### Fermi velocity and density of states near the Fermi level computed for crystals that contain gold

The Fermi velocity and density of states near the Fermi level of 8 crystals that contain gold are given in the table. All of them were obtained from calculations with LDA in FLEUR MaX-R8.1. For the crystal structures, a relaxation with another method, PBE+D3(BJ), was done first.

| crystal | mean Fermi velocity (×10⁵ m/s) | DOS within 0.2 eV of the Fermi level (states/eV per atom) |
|---|---|---|
| AlAuBrN (R3m) | 2.95 | 0.5 |
| AlAuPCl (R3m) | 4.68 | 0.3 |
| AuSe (C2/m) | 5.24 | 0.2 |
| AuBiTe2 (P3m1) | 3.42 | 0.3 |
| AuBiNF (P3m1) | 5.71 | 0.4 |
| AuSe (rock salt) | 10.90 | 0.5 |
| AuSe (NiAs type) | 5.33 | 0.7 |
| InAuO2 (P4mm) | 2.25 | 0.6 |

There is no clear pattern linking the Fermi velocity to the density of states near the Fermi level in these data. AuSe (rock salt) has the highest Fermi velocity in the table, at 10.90 ×10⁵ m/s. The lowest Fermi velocity belongs to InAuO2, at 2.25 ×10⁵ m/s. Although AuSe (C2/m) and AuSe (NiAs type) hardly differ in Fermi velocity (5.24 ×10⁵ m/s, 5.33 ×10⁵ m/s), they differ clearly in density of states near the Fermi level (0.2 states/eV per atom, 0.7 states/eV per atom). The 3 crystals that contain selenium have a mean Fermi velocity of 7.16 ×10⁵ m/s, the others one of 3.80 ×10⁵ m/s.